The work function and mean nearest-neighbour distance of sheets that contain indium

For 6 sheets that contain indium, the table gives the work function and mean nearest-neighbour distance. The values come from calculations with PBE, carried out in CP2K 2026.2.

```
crystal   work function (eV)  mean nearest-neighbour distance (Å)
TaInPCl                4.207                                2.535
InAuTe2                4.360                                2.789
In2Te2S                5.255                                2.894
In2GeTe4               5.180                                2.945
In2Te3                 4.970                                2.964
In2PbTe4               5.269                                3.054
```

The mean nearest-neighbour distance and the work function mostly rise together in this table. One exception is In2Te3. Its mean nearest-neighbour distance of 2.964 Å exceeds the 2.894 Å of In2Te2S, but its work function (4.970 eV) is smaller than that of In2Te2S (5.255 eV).